The table lists the band gap and electron affinity of 13 films with (110) faces, calculated at the PBE+D3 level with CP2K 2026.2. The crystal structures were relaxed beforehand with PBE.

```
crystal	crystal structure	film	band gap (eV)	electron affinity (eV)
AlAs(110)	zinc blende	6.1 Å	0.3	5.110
Si2GeC(110)	Pmc2_1	6.0 Å	0.4	4.470
Sb4Te3Se3(110)	C2/m	14.0 Å	0.6	4.317
InCuSe2(110)	I-42d	4.2 Å	1.2	4.048
GeSnO4(110)	I4_1md	9.4 Å	1.4	6.688
AgPS3(110)	C2/m	22.6 Å	1.4	4.314
LiCuO(110)	I4/mmm	12.0 Å	1.5	2.413
NaLaO2(110)	I4_1/amd	6.8 Å	1.9	1.700
MgTe(110)	zinc blende	20.7 Å	2.1	2.974
BaSe(110)	rock salt	4.7 Å	2.5	1.802
AlN(110)	zinc blende	6.2 Å	2.6	3.240
Cs2GaAgF6(110)	Fm-3m	9.5 Å	2.7	3.724
Cs2LiCl3(110)	Cmcm	12.6 Å	4.3	1.190
```

- A larger band gap is, for the most part, accompanied by a smaller electron affinity.
- This tendency is not without exceptions. Although Cs2GaAgF6(110) has the larger band gap (2.7 eV against 1.9 eV for NaLaO2(110)), its electron affinity of 3.724 eV is larger than that of NaLaO2(110), 1.700 eV.
- The largest electron affinity in the table, 6.688 eV, belongs to GeSnO4(110), and the smallest, 1.190 eV, to Cs2LiCl3(110).